Listed here are 11 crystals that contain zirconium together with their elastic constant C33, volume per atom and elastic constant C12, as calculated in UPET 0.3.1 at the PET-OMat-S level.

| crystal | structure | C33 (GPa) | volume per atom (Å³) | C12 (GPa) |
|---|---|---|---|---|
| Zr3CN2 | I4/mmm | 466.23 | 12.4 | 163.0 |
| BaZrP2O8 | P-3m1 | 69.55 | 15.6 | 74.0 |
| ZrTaNbN3 | P3m1 | 334.29 | 11.3 | 205.0 |
| Ba2ZrHfO6 | P4/mmm | 297.64 | 15.0 | 101.1 |
| Cs2ZrPCl | P-6m2 | 43.33 | 40.6 | 30.5 |
| Zr8N5 | P-4m2 | 247.51 | 15.0 | 119.2 |
| Zr4H5 | P-42m | 152.93 | 11.8 | 122.0 |
| ZrGa2Fe2 | I4/mmm | 191.28 | 15.4 | 155.8 |
| Zr2Fe4SnC | P4/mmm | 241.83 | 13.4 | 156.9 |
| ZrAlN2 | P-3m1 | 664.97 | 10.7 | 98.7 |
| ZrTiAs2 | P-6m2 | 184.85 | 19.0 | 71.5 |

Of the crystals listed, Cs2ZrPCl has the largest volume per atom (40.6 Å³) and ZrAlN2 the smallest (10.7 Å³). There is a broad tendency for the elastic constant C33 to fall as the volume per atom rises, with some exceptions. Ba2ZrHfO6 does not follow this pattern: its volume per atom is larger than that of Zr4H5 (15.0 Å³ against 11.8 Å³), yet its elastic constant C33 is higher (297.64 GPa against 152.93 GPa).